Below are the effective electron mass and ionisation energy of 8 single layers. The values are results of PBE calculations carried out with VASP.

| crystal | electron mass (mₑ) | ionisation energy (eV) |
|---|---|---|
| BiSb3Te4Se2 | 0.1 | 5.13 |
| CrClO | 1.0 | 5.77 |
| Bi2Te2Se | 0.1 | 5.49 |
| GeSnSb4Te8 | 0.1 | 4.75 |
| Hf2TiSeS5 | 0.5 | 5.94 |
| Sn3Se4S2 | 0.3 | 6.25 |
| GeBi2Te4 | 0.1 | 5.21 |
| Bi4Te3S3 | 0.1 | 5.56 |

Of all crystals in the table, Sn3Se4S2 has the highest ionisation energy, at 6.25 eV. GeSnSb4Te8 has the lowest, at 4.75 eV. A larger effective electron mass usually goes together with a higher ionisation energy in this table.

CrClO has a larger effective electron mass than Sn3Se4S2 (1.0 mₑ against 0.3 mₑ), but its ionisation energy is lower (5.77 eV against 6.25 eV). Averaged over the 5 crystals that contain tellurium, the ionisation energy is 5.23 eV, compared with 5.99 eV for the remaining crystals.